### Crystals of three elements: effective electron mass and effective hole mass

For 17 crystals of three elements, the effective electron mass and effective hole mass given below were calculated at the vdW-DF level using SIESTA.

```
crystal	structure	electron mass (mₑ)	hole mass (mₑ)
Cs2NiF6	Fm-3m	7.369	4.445
NaReO4	I4_1/amd	3.140	3.008
Al3InO6	R3	0.350	2.496
Zr2CN4	P-3m1	0.781	2.263
TiSiO4	Cmmm	0.857	1.929
Ge2N2O	Cmc2_1	0.333	1.512
NaScO2	I4_1/amd	0.879	1.504
Ti2CN4	P-3m1	1.197	1.485
Hf2CN4	P-3m1	0.992	1.326
CaTiO3	cubic perovskite	0.589	1.216
LaAuSe2	Pnnm	0.523	0.736
ScBN2	Pmma	0.373	0.736
ScAlO3	cubic perovskite	0.673	0.674
AlB3N4	P-43m	0.418	0.666
ZnSiN2	R3m	0.215	0.573
Zr3HfS8	P-4m2	0.234	0.445
GaInP2	P3m1	0.037	0.105
```

- As a rule, though not without exception, the crystals with a larger effective hole mass also show a larger effective electron mass.
- The tendency does not hold for Al3InO6 compared with Hf2CN4. Although the effective hole mass of Al3InO6 is larger, 2.496 mₑ as opposed to 1.326 mₑ, its effective electron mass of 0.350 mₑ is smaller than the 0.992 mₑ of Hf2CN4.
- In terms of effective electron mass, Cs2NiF6 (7.369 mₑ) and GaInP2 (0.037 mₑ) mark the two ends of the range.